## Survey of density of states near the Fermi level and lattice parameter b across crystals of space group Pm that contain germanium

The table lists 19 crystals of space group Pm that contain germanium with their density of states near the Fermi level and lattice parameter b. All values were calculated with r2SCAN in the unnamed code.

```
crystal        DOS within 0.2 eV of the Fermi level (states/eV per atom)   b (Å)
Ge5Sn3                                                             0.033  4.2369
Nb3Ru3Si2GeSn                                                      0.493  3.7462
HfTiSiGe                                                           0.328  3.6910
NiPt3SiGe3                                                         0.281  3.6223
PdPt3Si3Ge                                                         0.242  3.6151
CoPt3SiGe3                                                         0.304  3.6138
PtIrSiGe                                                           0.131  3.6121
NiPd2PtGe4                                                         0.289  3.5936
CoPt3Si2Ge2                                                        0.281  3.5635
Ni2PdPtSi2Ge2                                                      0.342  3.5017
Ni3PtSi2Ge2                                                        0.303  3.4581
PdIr3Si3Ge                                                         0.214  3.4368
Ni4SiGe3                                                           0.265  3.4040
Co2Ni2SiGe3                                                        0.278  3.3449
CoNi2PdSi2Ge2                                                      0.281  3.3419
CoNi3Si2Ge2                                                        0.269  3.2838
Co3PdSi2Ge2                                                        0.316  3.2158
VPdSiGe                                                            0.555  3.1726
PdRu3Si2Ge2                                                        0.402  3.0697
```

Knowing the density of states near the Fermi level of a crystal in this table does not tell us much about its lattice parameter b. Of all entries, VPdSiGe has the highest density of states near the Fermi level (0.555 states/eV per atom). At the other end stands Ge5Sn3, with 0.033 states/eV per atom.